Table of defect formation energy and maximum shift of a host atom for point defects in crystals that contain lead

Using rev-vdW-DF2 as implemented in VASP, the defect formation energy and maximum shift of a host atom were computed for 12 point defects in crystals that contain lead. The table summarizes these values.

| crystal | crystal structure | defect | defect formation energy (eV) | max. shift of a host atom (Å) |
|---|---|---|---|---|
| PbO | P4/nmm | O vacancy, −1.5% biaxial strain in the (001) plane, cell of 31 atoms | 3.6 | 0.074 |
| PbBr2 | P6_3mc | Br-on-Pb antisite, cell of 24 atoms | 0.7 | 0.077 |
| SnPbTeSe | P4/nmm | Sn vacancy, cell of 31 atoms | 1.1 | 0.124 |
| CaPb3 | Cu3Au type | Ca-on-Pb antisite, cell of 32 atoms | -0.8 | 0.161 |
| CdPbBr4 | P2/m | Pb vacancy, cell of 23 atoms | 4.1 | 0.210 |
| ZnSnPbSe3 | P3m1 | Zn vacancy, cell of 23 atoms | 0.9 | 0.236 |
| SnPbO2 | P4mm | Sn vacancy, cell of 31 atoms | 3.4 | 0.237 |
| Pb2SeS | P4/nmm | Se-on-Pb antisite (next to 1 S and 5 Se), cell of 32 atoms | 2.2 | 0.320 |
| CdPbSe2 | P3m1 | Cd-on-Pb antisite (site 2 of 2), cell of 32 atoms | 0.5 | 0.362 |
| SnPb2O3 | P2_1/m | Li interstitial, cell of 25 atoms | 0.0 | 0.432 |
| Sr2Pb2SO3 | Fmm2 | S vacancy, cell of 31 atoms | 3.1 | 0.719 |
| MgPbO2 | P4mm | Pb vacancy (site 1 of 3), cell of 23 atoms | 3.5 | 0.906 |

The maximum shift of a host atom does not follow the defect formation energy in any evident way here.